**Table of formation energy, density and mean nearest-neighbour distance for crystals of space group P4/mmm that contain nickel**

The table below lists the formation energy, density and mean nearest-neighbour distance of 12 crystals of space group P4/mmm that contain nickel, calculated with SevenNet-0 in SevenNet.

| crystal | formation energy (eV/atom) | density (g/cm³) | mean nearest-neighbour distance (Å) |
|---|---|---|---|
| Al4Ni3Pd | -0.7401 | 6.39 | 2.5232 |
| Al2CoNi | -0.6515 | 6.01 | 2.4764 |
| Zn2NiPd | -0.4079 | 9.15 | 2.5577 |
| NiPt6Si | -0.2133 | 17.76 | 2.7431 |
| Ti2Co5NiW2 | -0.1360 | 10.71 | 2.5205 |
| Mn2FeNi9 | -0.0607 | 8.57 | 2.5021 |
| Fe3Ni2 | -0.0293 | 8.29 | 2.5065 |
| Mn2FeNi | -0.0124 | 7.88 | 2.4746 |
| Mn3Fe2Ni5 | 0.0141 | 7.91 | 2.4842 |
| NiIr | 0.0319 | 16.36 | 2.6112 |
| CoNi | 0.0403 | 9.03 | 2.4631 |
| NiPt2Ru | 0.0529 | 16.29 | 2.7012 |

As a rule, the density tends to be higher where the mean nearest-neighbour distance is larger. Compare Al4Ni3Pd and CoNi: Al4Ni3Pd has a larger mean nearest-neighbour distance, 2.5232 Å against 2.4631 Å, and still its density of 6.39 g/cm³ is lower than the 9.03 g/cm³ of CoNi. At the top of the range in density sits NiPt6Si with 17.76 g/cm³, and at the bottom Al2CoNi with 6.01 g/cm³.